The table lists the lattice parameter a and lattice parameter b of 7 crystals of space group P2_1/c that contain nitrogen, calculated with PBE in SIESTA.

| crystal | a (Å) | b (Å) |
|---|---|---|
| TaNO | 5.0020 | 5.0648 |
| LiScN2F2 | 5.1371 | 5.1056 |
| TiMoN | 5.0048 | 6.0269 |
| ZnGeN2 | 5.5628 | 6.4745 |
| LiScN2Cl2 | 5.2216 | 6.5435 |
| MgGeN2 | 5.6180 | 6.5996 |
| LiScBr2N2 | 5.2315 | 7.2504 |

The lattice parameter a mostly follows the lattice parameter b: crystals with a larger lattice parameter b generally show a larger lattice parameter a. An exception can be seen in TiMoN and LiScN2F2. With a lattice parameter b of 6.0269 Å against 5.1056 Å, TiMoN has the larger lattice parameter b, and still its lattice parameter a is smaller: 5.0048 Å against 5.1371 Å for LiScN2F2.